The band gaps in this table were calculated for 6 crystals that contain magnesium with PBE+D3(BJ). The calculations were run in VASP. The calculations start from structures that had been relaxed beforehand with LDA. The mean atomic mass is included for comparison. It follows from the formula and was not calculated. With PBE+D3(BJ), the calculated band gaps tend to be smaller than those found by measurement.

| crystal | structure | band gap (eV) | mean atomic mass (u) |
|---|---|---|---|
| MgSiO3 | R-3 | 6.51 | 20 |
| MgSiO3 | Pnma | 6.09 | 20 |
| MgZnO2 | P-4m2 | 1.82 | 30 |
| MgZn3O4 | C2/m | 1.76 | 36 |
| Mg2ZnCdO4 | P3m1 | 1.06 | 36 |
| MgCd2Hg2Te3S2 | Cm | 0.15 | 110 |

The band gap is largest for MgSiO3 (R-3) and smallest for MgCd2Hg2Te3S2, with values of 6.51 eV and 0.15 eV. Taken as a whole, the table shows a tendency for the band gap to be smaller in crystals whose mean atomic mass is higher. Averaged over the 3 crystals that contain zinc, the band gap is 1.55 eV, compared with 4.25 eV for the rest.